## Volume per atom and isotopically pure lattice thermal conductivity at 300 K for a set of crystals that contain oxygen

This table records the volume per atom and isotopically pure lattice thermal conductivity at 300 K calculated for 6 crystals that contain oxygen. UPET 0.3.1 was used with PET-MAD-S 1.6 throughout. The mean atomic mass was taken from the formula and was not calculated.

| crystal | mean atomic mass (u) | volume per atom (Å³) | lattice thermal conductivity at 300 K, single isotopes (W/(m K)) |
|---|---|---|---|
| Y2Si2O7 (C2/m) | 31 | 13.0 | 9.56 |
| MoPbO4 (I4_1/a) | 61 | 14.9 | 1.23 |
| Zn8SO7 (P3m1) | 42 | 12.6 | 21.34 |
| Sc2Si2O7 (C2/m) | 23 | 11.5 | 9.72 |
| GeO2 (I4_1/amd) | 35 | 10.3 | 36.43 |
| AlBO3 (R-3c) | 17 | 7.9 | 41.27 |

The calculated isotopically pure lattice thermal conductivity at 300 K was highest for AlBO3 (41.27 W/(m K)) and lowest for MoPbO4 (1.23 W/(m K)). Crystals with a larger volume per atom mostly had a lower isotopically pure lattice thermal conductivity at 300 K. The tendency did not hold for Zn8SO7 and Sc2Si2O7. Zn8SO7 had a volume per atom of 12.6 Å³ and an isotopically pure lattice thermal conductivity at 300 K of 21.34 W/(m K), while Sc2Si2O7 had 11.5 Å³ and 9.72 W/(m K), so the larger volume per atom came with the higher isotopically pure lattice thermal conductivity at 300 K.